**A table of formation energy, density, band gap and lattice parameter a for crystals of space group Imm2**

The table below lists the formation energy, density, band gap and lattice parameter a of 7 crystals of space group Imm2, all calculated with revPBE in GPAW 26.7.0.

| crystal | formation energy (eV/atom) | density (g/cm³) | band gap (eV) | a (Å) |
|---|---|---|---|---|
| In3SbAsP | −0.1987 | 5.1 | 0.000 | 4.452 |
| YAlGaN3 | −0.6542 | 5.6 | 1.290 | 3.123 |
| Al3SbAsP | −0.3918 | 3.4 | 1.176 | 4.138 |
| AlGaInN3 | −0.0255 | 6.6 | 1.119 | 3.085 |
| ScAlGaN3 | −0.8117 | 5.0 | 1.706 | 3.045 |
| Si3Ge | 0.0316 | 3.0 | 0.500 | 3.926 |
| Al3As2P | −0.5374 | 3.1 | 1.559 | 4.024 |

At one end of the range sits ScAlGaN3, whose band gap is 1.706 eV, and at the other end sits In3SbAsP, with 0.000 eV. There is a general tendency for the formation energy to be lower where the band gap is larger. A counterexample is AlGaInN3, whose band gap (1.119 eV) is larger than that of In3SbAsP (0.000 eV) but whose formation energy (−0.0255 eV/atom) is higher than the value for In3SbAsP (−0.1987 eV/atom). For the 3 crystals that contain gallium, the mean band gap comes to 1.372 eV, and for the rest it comes to 0.809 eV.